## Effective electron mass and mean nearest-neighbour distance of crystals that contain aluminium

The table lists the effective electron mass and mean nearest-neighbour distance of 10 crystals that contain aluminium, calculated with PBEsol in VASP. The mean atomic mass does not come from the calculations. It follows from the formula.

| crystal | structure | mean atomic mass (u) | electron mass (mₑ) | mean nearest-neighbour distance (Å) |
|---|---|---|---|---|
| ScAlN2 | Pca2_1 | 24.99 | 0.82 | 1.9423 |
| LaYAl2O6 | I-42m | 37.78 | 0.63 | 1.9930 |
| Al5B2Sb2As5 | R3m | 55.33 | 0.39 | 2.3522 |
| ScAl2GaSe6 | R3 | 64.25 | 0.36 | 2.5398 |
| Sc2AlGa3N6 | P2/m | 34.18 | 0.24 | 2.1172 |
| ZnAlGa3CdO8 | R3m | 38.71 | 0.24 | 1.9671 |
| Al2Ga3InN6 | P1 | 38.50 | 0.20 | 1.9240 |
| Al8Ga2Sb5AsP4 | C2 | 58.15 | 0.17 | 2.4778 |
| AlIn2P3 | Cm | 58.26 | 0.11 | 2.4389 |
| AlGa2In2AsP4 | Cm | 59.49 | 0.09 | 2.4088 |

The mean nearest-neighbour distance ranges from 1.9240 Å for Al2Ga3InN6 to 2.5398 Å for ScAl2GaSe6. In most pairs of crystals, the one with the higher mean atomic mass also has the larger mean nearest-neighbour distance. ZnAlGa3CdO8 and Sc2AlGa3N6 go against this tendency: ZnAlGa3CdO8 has the higher mean atomic mass (38.71 u against 34.18 u), yet its mean nearest-neighbour distance is smaller (1.9671 Å against 2.1172 Å).